## Crystals of space group R-3 that contain fluorine: density and lattice parameter a

Calculations with PET-MAD-S 1.6, run in UPET 0.3.1, supplied the density and lattice parameter a of the 9 crystals of space group R-3 that contain fluorine collected in the table below.

| crystal | density (g/cm³) | a (Å) |
|---|---|---|
| ZrPdF6 | 4.38 | 5.2597 |
| NaBiF6 | 4.62 | 5.3234 |
| CsAsF6 | 3.97 | 7.6805 |
| TlAsF6 | 5.36 | 7.4757 |
| HfZnF6 | 5.18 | 5.3225 |
| NaSbF6 | 3.64 | 5.2362 |
| KAsF6 | 3.45 | 7.2825 |
| RbAsF6 | 3.79 | 7.4471 |
| CsBrF6 | 3.82 | 7.8446 |

The density and the lattice parameter a show no clear connection in this table. Going down the group for one element while the rest stays fixed pushes the lattice parameter a upwards without interruption: KAsF6 7.2825 Å, RbAsF6 7.4471 Å, CsAsF6 7.6805 Å. NaSbF6 has the smallest lattice parameter a in the table (5.2362 Å), and CsBrF6 the largest (7.8446 Å). Taken as a group, the 4 crystals that contain arsenic reach an average lattice parameter a of 7.4714 Å, whereas the rest average 5.7973 Å.